The net spin moment per atom and density of states near the Fermi level of films with (001) faces from calculation

We start with 9 films with (001) faces. Their net spin moment per atom and density of states near the Fermi level were calculated with PBEsol in FLEUR, and the table shows the results.

```
crystal                          film  net moment per atom (μB)  DOS within 0.2 eV of the Fermi level (states/eV per atom)
MnO(001)      11 Å, Mn at the surface                       2.3                                                       0.43
NbCrC2(001)    9 Å, Cr at the surface                       0.4                                                       0.61
FeCo(001)      8 Å, Fe at the surface                       2.2                                                       0.81
CoCuAg(001)   11 Å, Ag at the surface                       0.5                                                       0.83
Fe7Mo2(001)   13 Å, Mo at the surface                       1.6                                                       1.02
Ta2Fe7(001)   13 Å, Ta at the surface                       1.6                                                       1.06
FeCo2Ru(001)   8 Å, Ru at the surface                       1.8                                                       1.08
Co(001)       10 Å, Co at the surface                       1.7                                                       1.13
Ni(001)        9 Å, Ni at the surface                       0.7                                                       1.68
```

There is no obvious tendency connecting density of states near the Fermi level and net spin moment per atom in this table, so one cannot be used to guess the other. The mean net spin moment per atom is 1.8 μB for the 4 crystals that contain iron and 1.1 μB for all other crystals in the table.